To get a feel for how such data can be read, we start from a table of 9 crystals of space group P-6. Their formation energy and net spin moment per atom were calculated with PBE+U in VASP. We should keep in mind that the mean atomic mass is fixed by the formula and is therefore not a calculated result.

| crystal | formation energy (eV/atom) | net moment per atom (μB) | mean atomic mass (u) |
|---|---|---|---|
| Eu7Cl2F12 | -3.958 | 2.3 | 64.9 |
| Eu7BrClF12 | -3.924 | 2.3 | 67.0 |
| EuPb6Br2F12 | -2.694 | 0.3 | 84.9 |
| Gd5Ni6Pd3As7 | -0.811 | 1.7 | 94.4 |
| Gd2Co12P7 | -0.786 | 0.9 | 59.0 |
| Eu2Mn12P7 | -0.568 | 0.2 | 56.2 |
| Eu2Fe12As4P3 | -0.366 | 0.1 | 65.1 |
| Gd2Mn9Cr3As7 | -0.318 | 0.5 | 70.9 |
| EuScCu12As7 | -0.200 | 0.3 | 70.7 |

Reading down the column, we find that the formation energy is highest for EuScCu12As7, at -0.200 eV/atom, and lowest for Eu7Cl2F12, at -3.958 eV/atom. There is a clear inverse trend between the net spin moment per atom and the formation energy. On the whole, the crystals with a larger net spin moment per atom show a lower formation energy. The comparison of Gd2Co12P7 with EuPb6Br2F12 goes against the trend. Although Gd2Co12P7 has the larger net spin moment per atom of the two, 0.9 μB rather than 0.3 μB, its formation energy is higher: -0.786 eV/atom against -2.694 eV/atom. It can also help to split the table into groups. The 3 crystals that contain fluorine have a mean formation energy of -3.525 eV/atom, while the rest have a mean of -0.508 eV/atom.